Below are MACE-MPA-0 values of formation energy, minimum optical phonon frequency and volume per atom for 11 crystals of space group Fmmm, obtained with MACE.

| crystal | formation energy (eV/atom) | min. optical phonon at Γ (cm⁻¹) | volume per atom (Å³) |
|---|---|---|---|
| CsSnPbI5 | -0.9735 | -52.89 | 44.815 |
| CsSnPbBr5 | -1.2796 | -51.02 | 37.489 |
| CsSnPbCl5 | -1.4628 | -60.20 | 33.401 |
| SnSiO4 | -2.1248 | -171.86 | 23.300 |
| Hf2W | 0.1455 | 40.98 | 19.756 |
| Nb2W3 | -0.0542 | 62.36 | 16.840 |
| Al2Co3Au3 | -0.0866 | -50.03 | 14.300 |
| Fe2Co3Pt3 | -0.1335 | 47.96 | 13.291 |
| FeNi8Pt7 | -0.1066 | 60.53 | 13.215 |
| TaReB | -0.4570 | -108.26 | 12.406 |
| CoNiB | -0.2590 | 124.50 | 8.677 |

A higher minimum optical phonon frequency tends to go with a higher formation energy. CoNiB and Hf2W run against this trend. The minimum optical phonon frequency of CoNiB is higher (124.50 cm⁻¹ against 40.98 cm⁻¹), but its formation energy is lower (-0.2590 eV/atom against 0.1455 eV/atom). Hf2W has the highest formation energy (0.1455 eV/atom), SnSiO4 the lowest (-2.1248 eV/atom). Phonon frequencies listed as negative are imaginary, so the structure in this form is not dynamically stable. Some of these crystals exist only on paper, and calculations of this kind do not show whether all can be made.